### Crystals that contain tantalum: band gaps

The numbers below are calculated, not measured. They give band gaps for 8 crystals that contain tantalum, from LDA runs in Quantum ESPRESSO. The structures were relaxed with PBE before these calculations. I didn't calculate the mean atomic mass. It's taken from the formula of each crystal.

```
crystal     structure  mean atomic mass (u)  band gap (eV)
Sc2TaNbO8          C2                 40.98          3.279
TaAlO4         Cmc2_1                 45.32          3.264
Y2TaSbO8           P2                 50.71          3.247
TiTa2WO8           Pm                 60.13          0.000
HfTaV2N4         P3m1                 64.67          0.000
Na4TaSbAs4       I222                 69.44          1.226
TaAl2W           P3m1                104.69          0.000
HfTa3As2C2       P3m1                111.90          0.000
```

- The 4 crystals that contain oxygen have a mean band gap of 2.447 eV. The others average 0.306 eV.
- Crystals with a larger band gap mostly have a lower mean atomic mass. It's a tendency, not a rule.
- TiTa2WO8 and Na4TaSbAs4 are a counterexample. With 1.226 eV against 0.000 eV, Na4TaSbAs4 has the larger band gap. But its mean atomic mass is higher: 69.44 u, against 60.13 u for TiTa2WO8.